# Change in volume per atom and distance to the site's neighbours for a set of silicon-doped crystals that contain arsenic

The change in volume per atom and distance to the site's neighbours given here for 10 silicon-doped crystals that contain arsenic are calculated values (MACE-MPA-0, MACE).

| crystal | crystal structure | defect | change in volume (%) | mean distance to neighbours (Å) |
|---|---|---|---|---|
| Al2GaBAs4 | Pm | Si-doped, cell of 32 atoms | 1.8 | 2.445 |
| Al4Ga4As5P3 | Pm | Si-doped, cell of 32 atoms | 1.0 | 2.432 |
| K3Ag3As2 | R-3m | Si-doped, cell of 32 atoms | 0.2 | 2.512 |
| In2AsP | C222 | Si-doped, +1% biaxial strain in the (110) plane, cell of 32 atoms | −0.3 | 2.580 |
| Ga3In3SbAs5 | Cm | Si-doped, cell of 36 atoms | −0.4 | 2.479 |
| GaInAs2 | R3m | Si-doped, cell of 28 atoms | −0.6 | 2.475 |
| Al3GaAsP3 | Cm | Si-doped, −1% biaxial strain in the (001) plane, cell of 32 atoms | −0.7 | 2.307 |
| Al3Ga2As5 | R3m | Si-doped, cell of 30 atoms | −1.2 | 2.412 |
| AlGaIn2Sb3As | Cm | Si-doped, cell of 32 atoms | −1.7 | 2.577 |
| Ga2InAs3 | R3 | Si-doped, cell of 24 atoms | −3.4 | 2.415 |

Of the crystals in the table, Si-doped Al2GaBAs4 has the largest change in volume per atom (1.8 %) and Si-doped Ga2InAs3 the smallest change in volume per atom (−3.4 %). No clear relation between the change in volume per atom and the distance to the site's neighbours is apparent in this table. A mean change in volume per atom of −1.3 % is found for the 5 crystals that contain indium, and one of 0.2 % for the rest.